### Computed work function and density of states near the Fermi level for a set of films with (010) faces

We calculate the work function and density of states near the Fermi level of 10 films with (010) faces with PBE, using VASP 6.6.1, and collect the results in the table below.

```
crystal,crystal structure,film,work function (eV),DOS within 0.2 eV of the Fermi level (states/eV per atom)
AlNiCu(010),Imm2,5.0 Å,4.415,0.5
W3SiGe5(010),Fmm2,21.2 Å,4.348,0.5
Nb5VN3(010),Cm,13.7 Å,3.789,0.7
PdPtSiGe(010),P2_1/m,5.4 Å,4.577,0.5
TaWMo2(010),Cmm2,4.6 Å,4.535,1.0
TaWMo(010),–,"14 Å, Mo at the surface",4.573,0.7
Ba5SrAl4Si4(010),–,"10 Å, Sr at the surface",2.873,0.7
MoP2(010),Cmc2_1,22.5 Å,4.790,0.2
Ti5CN4(010),Immm,6.4 Å,3.092,0.4
VNi2(010),–,"7 Å, V at the surface",4.493,1.3
```

MoP2(010) has the largest work function in the table, 4.790 eV, and Ba5SrAl4Si4(010) has the smallest, 2.873 eV. Knowing the density of states near the Fermi level of a crystal here tells you little about its work function.